## Point defects in crystals that contain sulfur: outward shift of the neighbours, maximum shift of a host atom, gap between filled and empty levels and defect formation energy

Here are 11 point defects in crystals that contain sulfur with their outward shift of the neighbours, maximum shift of a host atom, gap between filled and empty levels and defect formation energy. Every value comes from an r2SCAN+D3(BJ) calculation in VASP 6.6.1.

```
crystal     crystal structure                                                     defect  mean outward shift of neighbours (Å)  max. shift of a host atom (Å)  gap between filled and empty levels (eV)  defect formation energy (eV)
Al4Se3S                  P3m1                         Se-on-S antisite, cell of 32 atoms                                  0.05                          0.048                                     1.462                          0.40
Zr2HfS6                 P-3m1                        Zr-on-Hf antisite, cell of 36 atoms                                  0.02                          0.022                                     1.174                          0.08
ZrHf2Se3S3               P3m1                        Hf-on-Zr antisite, cell of 36 atoms                                 -0.02                          0.031                                     0.921                         -0.02
ZrSnSeS3                 P3m1                         S-on-Sn antisite, cell of 24 atoms                                  0.00                          0.450                                     0.785                          3.20
W2Se3S                   P3m1                 Se vacancy (site 1 of 3), cell of 23 atoms                                 -0.08                          0.095                                     0.678                          3.14
Bi4Te3S3                  R3m           S-on-Te antisite (site 2 of 3), cell of 30 atoms                                 -0.08                          0.077                                     0.672                         -0.23
In4Se3S                  P3m1                 Se vacancy (site 1 of 3), cell of 31 atoms                                 -0.25                          0.256                                     0.639                          2.65
SbSI                     Pnma                         Sb-on-S antisite, cell of 24 atoms                                  0.08                          0.224                                     0.070                          1.85
Mo2Se3S                  P3m1         Se-on-Mo antisite (next to 6 Se), cell of 24 atoms                                  0.09                          0.220                                     0.020                          5.71
WMo3Se2S6                Pmm2  S-on-Mo antisite (next to 2 S and 4 Se), cell of 24 atoms                                  0.04                          0.121                                     0.000                          5.93
Mo4Se3S5                   Cm          Se-on-Mo antisite (site 1 of 4), cell of 24 atoms                                  0.09                          0.200                                     0.000                          6.22
```

As the defect formation energy goes up, the gap between filled and empty levels mostly goes down. Take the Se-on-S antisite in Al4Se3S and the S-on-Te antisite in Bi4Te3S3: the defect formation energy is higher for the Se-on-S antisite in Al4Se3S (0.40 eV against -0.23 eV), but the gap between filled and empty levels is larger (1.462 eV against 0.672 eV). Each defect is neutral, and the energies count atoms as exchanged with the pure elements.